# Computed surface energy and mean nearest-neighbour distance for a set of films with (001) faces

Listed below are 14 films with (001) faces with their surface energy and mean nearest-neighbour distance, calculated in UPET at the PET-OMat-S level.

| crystal | crystal structure | film | surface energy (J/m²) | mean nearest-neighbour distance (Å) |
|---|---|---|---|---|
| SrS(001) | rock salt | 12.0 Å | 0.38 | 2.993 |
| ZnBi2O6(001) | P4_2/mnm | 5.0 Å | 1.54 | 2.023 |
| Ta4GaSe8(001) | F-43m | 5.2 Å | 0.27 | 2.527 |
| ZrAs2(001) | Pnma | 13.7 Å | 1.17 | 2.685 |
| CrP(001) | Pnma | 8.8 Å | 2.07 | 2.302 |
| FeCo2(001) | I4/mmm | 21.3 Å | 2.69 | 2.464 |
| CoPd(001) | Fd-3m | 7.5 Å | 1.66 | 2.469 |
| NiSi(001) | Pnma | 5.6 Å | 1.79 | 2.262 |
| NbC(001) | rock salt | 4.5 Å | 1.36 | 2.154 |
| NiB(001) | Cmcm | 8.9 Å | 2.41 | 1.940 |
| Pd(001) | fcc | 17.7 Å | 1.48 | 2.780 |
| Nb3CN2(001) | Immm | 14.1 Å | 1.62 | 2.169 |
| CrAl2FeGe2(001) | P-4m2 | 17.2 Å | 1.17 | 2.543 |
| PbS(001) | rock salt | 8.9 Å | 0.24 | 2.903 |

Ordering the crystals by mean nearest-neighbour distance shows that the surface energy is generally lower where the mean nearest-neighbour distance is larger. FeCo2(001) and ZnBi2O6(001) depart from this tendency. The mean nearest-neighbour distance of FeCo2(001) is larger (2.464 Å against 2.023 Å), but its surface energy is higher (2.69 J/m² against 1.54 J/m²). The comparison of CoPd(001) with NbC(001) gives a further exception. Although the mean nearest-neighbour distance of CoPd(001) is larger (2.469 Å against 2.154 Å), its surface energy is higher than that of NbC(001) (1.66 J/m² against 1.36 J/m²). In the table, the mean nearest-neighbour distance of SrS(001) (2.993 Å) is the largest, and that of NiB(001) (1.940 Å) the smallest. A similar mean nearest-neighbour distance does not imply a similar surface energy: FeCo2(001) has 2.464 Å and 2.69 J/m², CoPd(001) has 2.469 Å and 1.66 J/m².